**Films that contain cobalt, computed net spin moment per atom and work function**

The table lists net spin moment per atom and work function for 12 films that contain cobalt, calculated with WC in SIESTA. All structures were relaxed with PBE before these calculations.

| crystal | crystal structure | film | net moment per atom (μB) | work function (eV) |
|---|---|---|---|---|
| ScTaCo2(110) | P4/mmm | 8.7 Å | 0.1 | 3.46 |
| FeCoB2(100) | Pmn2_1 | 6.0 Å | 0.3 | 4.94 |
| Fe3Co2B5(010) | – | 7 Å, Co at the surface | 0.4 | 5.10 |
| Al2CoCuRu2(100) | Cmmm | 4.1 Å | 0.5 | 4.47 |
| ZnCo(10-10) | NiAs type | 6.8 Å | 0.7 | 4.39 |
| CoNi3Pd2(010) | Amm2 | 3.7 Å | 0.8 | 4.74 |
| CoAg(11-20) | R-3m | 9.5 Å | 0.9 | 4.01 |
| MnCoP(010) | Pnma | 6.9 Å | 1.0 | 4.30 |
| Co2PdPt(110) | Pmmm | 6.5 Å | 1.2 | 5.15 |
| FeCo2Pt3(010) | C2/m | 7.6 Å | 1.4 | 4.80 |
| MnFe2CoNi2(001) | P2/m | 6.1 Å | 2.1 | 4.75 |
| FeCo(110) | CsCl type | 8.0 Å | 2.3 | 4.74 |

Sorting by net spin moment per atom gives no recognisable pattern in work function. Net spin moment per atom is largest for FeCo(110), at 2.3 μB, and smallest for ScTaCo2(110), at 0.1 μB.